**Computed formation energy and volume per atom for a set of crystals of four elements**

The formation energy and volume per atom in this table belong to 11 crystals of four elements and result from calculations with PBEsol in VASP.

| crystal | formation energy (eV/atom) | volume per atom (Å³) |
|---|---|---|
| TiWSi2Ge2 (P4mm) | −0.3311 | 14.391 |
| Hf2Ni2Si3Ge (Pm) | −0.4466 | 14.845 |
| LaSc2BiO6 (I-42m) | −2.9628 | 12.915 |
| ZrTiPdSi3 (Amm2) | −0.6095 | 15.648 |
| Zr2InBiTe2 (P-4m2) | −0.6320 | 24.421 |
| Cs2ZrPCl (P-6m2) | −0.7798 | 38.923 |
| In2Ni3Ag3Sb2 (Pmm2) | 0.0331 | 18.740 |
| HfNb2Mo3N6 (P-62m) | −1.0112 | 10.405 |
| Zr3HfSi4Se4 (I4mm) | −1.1532 | 17.964 |
| W2MoSi3C3 (I4mm) | 0.2863 | 11.333 |
| TaNb2VO10 (P-4) | −2.6561 | 13.609 |

If you sort by formation energy, the volumes per atom come out with no clear pattern. Split the table into the 4 crystals that contain zirconium and the rest. The mean volume per atom is 24.239 Å³ in the first group and 13.748 Å³ in the second.